## Crystals that contain aluminium: density, mean nearest-neighbour distance and band gap

Below are the density, mean nearest-neighbour distance and band gap of 16 crystals that contain aluminium. The values are results of HSE06+D3 calculations carried out with VASP 6.6.1. The mean atomic mass is not a result of the calculations. It follows directly from the chemical formula.

```json
[
  {"crystal": "Al2Bi2Te3S3", "structure": "Pm", "density (g/cm³)": 5.883, "mean atomic mass (u)": 95, "mean nearest-neighbour distance (Å)": 2.61, "band gap (eV)": 0.94},
  {"crystal": "Al3GaTe10", "structure": "P1", "density (g/cm³)": 5.144, "mean atomic mass (u)": 102, "mean nearest-neighbour distance (Å)": 2.65, "band gap (eV)": 1.24},
  {"crystal": "Al2Te5", "structure": "C2/m", "density (g/cm³)": 4.976, "mean atomic mass (u)": 99, "mean nearest-neighbour distance (Å)": 2.65, "band gap (eV)": 1.46},
  {"crystal": "AlIn3Se4", "structure": "Cm", "density (g/cm³)": 4.953, "mean atomic mass (u)": 86, "mean nearest-neighbour distance (Å)": 2.55, "band gap (eV)": 1.59},
  {"crystal": "AlIn3Se4", "structure": "P1", "density (g/cm³)": 4.943, "mean atomic mass (u)": 86, "mean nearest-neighbour distance (Å)": 2.52, "band gap (eV)": 1.61},
  {"crystal": "AlIn2Se3", "structure": "P1", "density (g/cm³)": 4.807, "mean atomic mass (u)": 82, "mean nearest-neighbour distance (Å)": 2.49, "band gap (eV)": 1.83},
  {"crystal": "Al5In3Se8", "structure": "Cm", "density (g/cm³)": 4.263, "mean atomic mass (u)": 69, "mean nearest-neighbour distance (Å)": 2.46, "band gap (eV)": 1.99},
  {"crystal": "Al2Se5", "structure": "C2/m", "density (g/cm³)": 4.149, "mean atomic mass (u)": 64, "mean nearest-neighbour distance (Å)": 2.40, "band gap (eV)": 2.17},
  {"crystal": "AlSbI6", "structure": "C2/m", "density (g/cm³)": 4.092, "mean atomic mass (u)": 114, "mean nearest-neighbour distance (Å)": 2.61, "band gap (eV)": 2.90},
  {"crystal": "Al3InSe4", "structure": "Cm", "density (g/cm³)": 4.011, "mean atomic mass (u)": 64, "mean nearest-neighbour distance (Å)": 2.46, "band gap (eV)": 1.97},
  {"crystal": "AlSnPS", "structure": "P3m1", "density (g/cm³)": 3.501, "mean atomic mass (u)": 52, "mean nearest-neighbour distance (Å)": 2.42, "band gap (eV)": 1.65},
  {"crystal": "AlSe", "structure": "P6_3/mmc", "density (g/cm³)": 3.462, "mean atomic mass (u)": 53, "mean nearest-neighbour distance (Å)": 2.44, "band gap (eV)": 1.99},
  {"crystal": "NbAlF8", "structure": "Amm2", "density (g/cm³)": 3.216, "mean atomic mass (u)": 27, "mean nearest-neighbour distance (Å)": 1.76, "band gap (eV)": 6.46},
  {"crystal": "AlGePS", "structure": "P3m1", "density (g/cm³)": 3.039, "mean atomic mass (u)": 41, "mean nearest-neighbour distance (Å)": 2.32, "band gap (eV)": 1.72},
  {"crystal": "Al2Si4O11", "structure": "P-1", "density (g/cm³)": 2.558, "mean atomic mass (u)": 20, "mean nearest-neighbour distance (Å)": 1.63, "band gap (eV)": 6.15},
  {"crystal": "AlSiPS", "structure": "P3m1", "density (g/cm³)": 2.277, "mean atomic mass (u)": 30, "mean nearest-neighbour distance (Å)": 2.28, "band gap (eV)": 1.87}
]
```

The band gap and the density tend to change in opposite directions: crystals with a larger band gap mostly have a lower density. This does not hold for Al2Se5 and AlGePS: Al2Se5 has the larger band gap of the two, 2.17 eV compared with 1.72 eV, while its density of 4.149 g/cm³ is higher than the 3.039 g/cm³ of AlGePS. In the series AlSiPS 1.87 eV, AlGePS 1.72 eV, AlSnPS 1.65 eV, one element is replaced by the next one down its group, and the band gap decreases at every step. It should be kept in mind that these calculations do not establish whether each crystal can be made, and some are known only on paper.